I calculated the maximum atomic spin moment and maximum gap near the Fermi level of 7 point defects in crystals that contain oxygen with PBEsol. The program used was SIESTA. The results are collected in the table. The atomic positions and cells were relaxed with r2SCAN beforehand.

```
crystal,crystal structure,defect,max. spin moment of an atom (μB),max. gap near the Fermi level (eV)
LiV2O5,Pnma,"Ti-doped, cell of 32 atoms",0.82,1.806
LaAlO3,R-3c,25% Ru,0.69,1.836
Sr3P2O8,R-3m,3.12% F,0.45,2.597
Lu2TaNbO8,P2,"Lu vacancy (site 1 of 2), cell of 23 atoms",0.51,2.920
NbAlO4,C2/m,"Hf-doped, cell of 36 atoms",0.63,3.174
Ba3Nb2O8,R-3m,"Ge-doped, cell of 26 atoms",0.36,4.349
SiO2,Ibam,"Ag-doped, cell of 54 atoms",0.17,4.415
```

Most crystals with a larger maximum gap near the Fermi level show a smaller maximum atomic spin moment. This does not have to hold for every pair. One exception can be seen when Hf-doped NbAlO4 is compared with Sr3P2O8 with 3.12% F. Hf-doped NbAlO4 has the larger maximum gap near the Fermi level, 3.174 eV against 2.597 eV. But its maximum atomic spin moment is larger, 0.63 μB against 0.45 μB. The maximum gap near the Fermi level ranges from 1.806 eV for Ti-doped LiV2O5 to 4.415 eV for Ag-doped SiO2.